# Crystals that contain molybdenum compared by maximum zone-centre phonon frequency without LO shift, volume per atom and minimum optical phonon frequency

The table lists the maximum zone-centre phonon frequency without LO shift, volume per atom and minimum optical phonon frequency of 10 crystals that contain molybdenum, which we calculate with optB88-vdW in SIESTA.

| crystal | structure | max. phonon at Γ, no LO shift (cm⁻¹) | volume per atom (Å³) | min. optical phonon at Γ (cm⁻¹) |
|---|---|---|---|---|
| IrMoSi | half-Heusler | 274.03 | 16.88 | 238.4 |
| BaMo2As2 | I4/mmm | 279.13 | 22.52 | 84.9 |
| WMoSe4 | P-6m2 | 333.76 | 21.38 | 31.7 |
| MoSnS4 | P2/m | 335.65 | 21.18 | −69.2 |
| MoSeS | P3m1 | 366.12 | 19.71 | 139.9 |
| MoTeS | R3m | 395.92 | 21.93 | 153.9 |
| WMoN2 | P-3m1 | 594.13 | 10.25 | 130.3 |
| MoN | NiAs type | 607.62 | 10.20 | 147.4 |
| MoB | Cmcm | 657.86 | 10.51 | 186.0 |
| Li2MoGeO6 | R-3 | 823.96 | 9.87 | −90.1 |

- Of all crystals listed, Li2MoGeO6 shows the highest maximum zone-centre phonon frequency without LO shift, at 823.96 cm⁻¹, while IrMoSi shows the lowest, at 274.03 cm⁻¹.
- In most cases, the crystal with the larger volume per atom has the lower maximum zone-centre phonon frequency without LO shift.
- MoTeS departs from this trend: its volume per atom is larger than that of IrMoSi (21.93 Å³ against 16.88 Å³), yet its maximum zone-centre phonon frequency without LO shift is higher (395.92 cm⁻¹ against 274.03 cm⁻¹).

We mark imaginary frequencies with a minus sign in the phonon table. Their presence shows that this form of the structure is not stable.